Nitrogen vacancies in crystals that contain nitrogen: maximum shift of a host atom, defect formation energy, maximum gap near the Fermi level and outward shift of the neighbours

Below are 14 nitrogen vacancies in crystals that contain nitrogen. The maximum shift of a host atom, defect formation energy, maximum gap near the Fermi level and outward shift of the neighbours shown for them are PBEsol results from VASP.

```
crystal     crystal structure                                                                                defect  max. shift of a host atom (Å)  defect formation energy (eV)  max. gap near the Fermi level (eV)  mean outward shift of neighbours (Å)
GaAlN2                     Cm                                             N vacancy (site 3 of 6), cell of 23 atoms                           0.11                          5.25                                 2.1                                −0.034
Sc2GaN3                 P-3m1  N vacancy (next to 6 Sc), −0.5% biaxial strain in the (0001) plane, cell of 23 atoms                           0.05                          4.29                                 0.3                                 0.051
Sc2AlInN4                P3m1                                   N vacancy (next to 1 Al and 3 Sc), cell of 31 atoms                           0.06                          4.19                                 1.1                                −0.029
AlGa2N3                Cmc2_1                                             N vacancy (site 3 of 3), cell of 23 atoms                           0.10                          4.15                                 2.0                                −0.054
Si2GeN4                  Imma                                   N vacancy (next to 2 Ge and 2 Si), cell of 27 atoms                           0.13                          4.01                                 1.0                                 0.001
YSc3InN5                   Cm                                    N vacancy (next to 4 Sc and 2 Y), cell of 29 atoms                           0.13                          3.83                                 0.8                                 0.086
Al2GaN3                  P3m1                                   N vacancy (next to 1 Al and 3 Ga), cell of 23 atoms                           0.08                          3.80                                 1.7                                −0.067
AlIn2N3                  P3m1                                   N vacancy (next to 3 Al and 1 In), cell of 23 atoms                           0.31                          3.44                                 0.9                                 0.048
Ga5InN6                  P3m1                                             N vacancy (site 1 of 6), cell of 35 atoms                           0.26                          3.14                                 0.9                                −0.073
Ga3In2N5                   C2                                             N vacancy (site 1 of 3), cell of 29 atoms                           0.30                          2.88                                 1.5                                −0.001
Sc2InN3                  Immm    N vacancy (site 1 of 2), +2.4% biaxial strain in the (001) plane, cell of 29 atoms                           0.16                          2.73                                 0.9                                 0.068
Sn3N4                   Fd-3m                                                           N vacancy, cell of 27 atoms                           0.16                          1.53                                 0.4                                −0.006
Al4InN5                   R3m                                             N vacancy (site 1 of 5), cell of 39 atoms                           0.15                          1.46                                 1.8                                −0.073
Al2Ga3InN6               P3m1                                             N vacancy (site 1 of 6), cell of 35 atoms                           0.19                          1.18                                 1.8                                −0.101
```

Now compare the maximum shift of a host atom with the defect formation energy. Crystals whose maximum shift of a host atom is larger mostly have a lower defect formation energy. This is a tendency, not a strict rule. The N vacancy in AlIn2N3 and the N vacancy in Al4InN5 break the pattern. The maximum shift of a host atom of the N vacancy in AlIn2N3 is larger: 0.31 Å against 0.15 Å. But its defect formation energy is higher: 3.44 eV against 1.46 eV. The N vacancy in GaAlN2 has the highest defect formation energy here, 5.25 eV. The N vacancy in Al2Ga3InN6 has the lowest, 1.18 eV. All defects are taken as neutral. The energies refer to atoms exchanged with the pure elements.